**Computed density of states near the Fermi level and work function across films that contain silicon**

The table lists density of states near the Fermi level and work function for 11 films that contain silicon. All values were calculated with WC in SIESTA 5.4.2. Before these calculations, the crystal structures had been relaxed with another method, PBE.

\begin{tabular}{lrrrr}
\hline
crystal & crystal structure & film & DOS within 0.2 eV of the Fermi level (states/eV per atom) & work function (eV) \\
\hline
NiSi(001) & Pnma & 5.6 Å & 0.61 & 4.2 \\
TiSi(010) & Cmmm & 10.5 Å & 0.74 & 3.4 \\
WSiGe(100) & I4mm & 8.2 Å & 0.55 & 4.7 \\
W2MoSi6(001) & C2/m & 8.9 Å & 0.49 & 3.9 \\
TiVCo2Si2(010) & P2\_1/m & 7.3 Å & 1.18 & 4.4 \\
TiTaSi4(110) & C2/m & 6.9 Å & 0.62 & 3.5 \\
PtSi(001) & Pnma & 6.0 Å & 0.53 & 4.7 \\
NiPdSi2(100) & P2\_1 & 4.5 Å & 0.44 & 4.8 \\
Pt2SiGe(100) & Pmn2\_1 & 7.3 Å & 0.43 & 4.8 \\
LaSi(010) & Pnma & 10.0 Å & 0.82 & 2.6 \\
Si4Ge2SnC3(11-20) & R3m & 7.0 Å & 0.21 & 4.5 \\
\hline
\end{tabular}

Compare the two ends. TiVCo2Si2(010) shows the highest density of states near the Fermi level, 1.18 states/eV per atom. Si4Ge2SnC3(11-20) shows the lowest density of states near the Fermi level, 0.21 states/eV per atom. There is a tendency here. Crystals with a larger work function mostly show a lower density of states near the Fermi level. Not every crystal fits. TiVCo2Si2(010) has a larger work function than TiTaSi4(110) (4.4 eV against 3.5 eV), but a higher density of states near the Fermi level (1.18 states/eV per atom against 0.62 states/eV per atom). Of the crystals listed, 3 contain titanium. On average their density of states near the Fermi level is 0.85 states/eV per atom, against 0.51 states/eV per atom for the rest.